### Point defects in crystals that contain oxygen, outward shift of the neighbours and maximum shift of a host atom

I calculated the outward shift of the neighbours and maximum shift of a host atom of 9 point defects in crystals that contain oxygen with rigid-ion Morse in LAMMPS 22 Jul 2025, and the table below lists the results.

```
crystal    crystal structure                                             defect  mean outward shift of neighbours (Å)  max. shift of a host atom (Å)
GeSnO4                P2_1/c                Ge-on-Sn antisite, cell of 24 atoms                                -0.101                            0.2
CrFeO3                   R-3                Fe-on-Cr antisite, cell of 40 atoms                                -0.001                            0.0
Mg2Zn3O5                 R3m  Zn-on-Mg antisite (site 2 of 2), cell of 30 atoms                                -0.022                            0.0
Mg3Zn4O7                 R3m  Mg-on-Zn antisite (site 4 of 4), cell of 42 atoms                                 0.023                            0.0
TiGeO4                  Cmmm                Ge-on-Ti antisite, cell of 24 atoms                                -0.038                            0.0
SiGeO4                  Cmmm                Si-on-Ge antisite, cell of 24 atoms                                -0.038                            0.1
Si2GeSnO8               Cmm2  Ge-on-Si antisite (site 1 of 2), cell of 24 atoms                                 0.037                            0.0
Zr2SiGeO8                I-4  Si-on-Zr antisite (site 2 of 2), cell of 24 atoms                                -0.040                            0.3
MgZn2O3               Cmc2_1                Zn-on-Mg antisite, cell of 24 atoms                                -0.021                            0.0
```

The Ge-on-Si antisite in Si2GeSnO8 has the largest outward shift of the neighbours in the table, 0.037 Å, and the Ge-on-Sn antisite in GeSnO4 the smallest, -0.101 Å. I see the outward shift of the neighbours and the maximum shift of a host atom moving in opposite directions in most cases: a crystal with a larger outward shift of the neighbours usually has a smaller maximum shift of a host atom. Compare the Si-on-Zr antisite in Zr2SiGeO8 with the Ge-on-Sn antisite in GeSnO4: the first has the larger outward shift of the neighbours (-0.040 Å against -0.101 Å) and still the larger maximum shift of a host atom (0.3 Å against 0.2 Å).